### Table of volume per atom and density of states near the Fermi level for crystals of space group P6/mmm

The calculations used PBE as implemented in VASP 6.6.1. They were carried out for 10 crystals of space group P6/mmm. The table gives the resulting volume per atom and density of states near the Fermi level.

| crystal | volume per atom (Å³) | DOS within 0.2 eV of the Fermi level (states/eV per atom) |
|---|---|---|
| Cd | 23.6 | 0.414 |
| TaAl2 | 16.3 | 0.661 |
| FeSi | 13.0 | 0.706 |
| ScBe5 | 10.4 | 0.258 |
| LaNi3Sn2 | 19.0 | 1.028 |
| DyGa2 | 21.8 | 3.651 |
| ScH2Cl | 13.6 | 0.081 |
| YGa2 | 21.2 | 0.427 |
| YSi2 | 19.2 | 0.615 |
| LaIr5 | 18.1 | 1.323 |

The largest volume per atom in the table belongs to Cd, with 23.6 Å³. The smallest belongs to ScBe5, with 10.4 Å³. No clear tendency links the volume per atom to the density of states near the Fermi level here.